For 8 crystals that contain oxygen, shear modulus, Debye temperature and mean nearest-neighbour distance were computed using PET-OMat-S in UPET 0.3.1, and the results are collected below.

| crystal | shear modulus (GPa) | elastic Debye temperature (K) | mean nearest-neighbour distance (Å) |
|---|---|---|---|
| YVO3 (cubic perovskite) | 58.5 | 488.7 | 2.11 |
| Mn2ZnCd3O6 (Cm) | 24.0 | 283.0 | 2.09 |
| SrCaTaAlO6 (F-43m) | 99.7 | 589.5 | 2.09 |
| NbFePb2O6 (Pmm2) | 23.9 | 242.9 | 2.01 |
| NbCrO4 (Cmmm) | 82.1 | 595.8 | 2.01 |
| VWO4 (Pnc2) | 64.1 | 442.1 | 1.99 |
| TaNbO5 (Cm) | 23.0 | 285.6 | 1.90 |
| SrNiSi2O6 (C2/c) | 63.7 | 566.3 | 1.76 |

The shear modulus mostly follows the Debye temperature: the higher the one, the higher the other, with some exceptions. YVO3 and VWO4 go against this: YVO3 has the higher Debye temperature (488.7 K against 442.1 K), yet its shear modulus is lower, 58.5 GPa against 64.1 GPa. Between TaNbO5 (23.0 GPa) and SrCaTaAlO6 (99.7 GPa) lies the whole spread of shear modulus in this table.